Calculated surface energy and work function of films that contain titanium

I computed the surface energy and work function of 9 films that contain titanium at the PBE level with SIESTA 5.4.2, and the table below summarizes the values.

```
crystal         crystal structure    film  surface energy (J/m²)  work function (eV)
NaTiO2(11-20)                R-3m   6.0 Å                  1.192                 1.7
Hf3TiC2N2(110)               P4mm   9.1 Å                  1.498                 2.8
Ti2N(001)                I4_1/amd  11.1 Å                  1.992                 3.2
TiNbN2(11-20)                P3m1   4.8 Å                  1.351                 3.2
TiTaN2(10-10)               P-3m1   7.6 Å                  2.006                 3.7
TiGa3(100)                 I4/mmm   3.8 Å                  1.414                 3.8
TiMo(010)                    Cmmm  16.4 Å                  2.313                 4.1
TiRe(010)                    Cmmm  13.7 Å                  2.726                 4.4
Ti3Te4(001)                  C2/m  12.4 Å                  0.918                 4.6
```

In this table I see no clear relation between the surface energy and the work function. The surface energy ranges from 0.918 J/m² for Ti3Te4(001) to 2.726 J/m² for TiRe(010).